The table collects rVV10 results from the unnamed code for the gap between filled and empty levels and pair interaction energy of 6 point defects in crystals that contain sulfur.

\begin{tabular}{lrrrr}
\hline
crystal & crystal structure & defect & gap between filled and empty levels (eV) & pair interaction energy, negative for attraction (eV) \\
\hline
Ga3Se2S & P3m1 & close pair of Te dopants, cell of 36 atoms & 0.27 & 0.07 \\
HfS2 & CdI2 type & far pair of Se dopants, cell of 27 atoms & 0.93 & -0.01 \\
Al3Ga5Se4S4 & P3m1 & far pair of P dopants, cell of 48 atoms & 0.00 & -0.13 \\
BiS2 & C2/m & far pair of I dopants, cell of 36 atoms & 0.66 & -0.46 \\
WS2 & P6\_3/mmc & middle pair of Si dopants, cell of 24 atoms & 0.00 & -0.52 \\
S & P3\_2 & middle pair of Co dopants, cell of 27 atoms & 0.30 & -1.76 \\
\hline
\end{tabular}

We find no clear connection between the gap between filled and empty levels and the pair interaction energy of these crystals.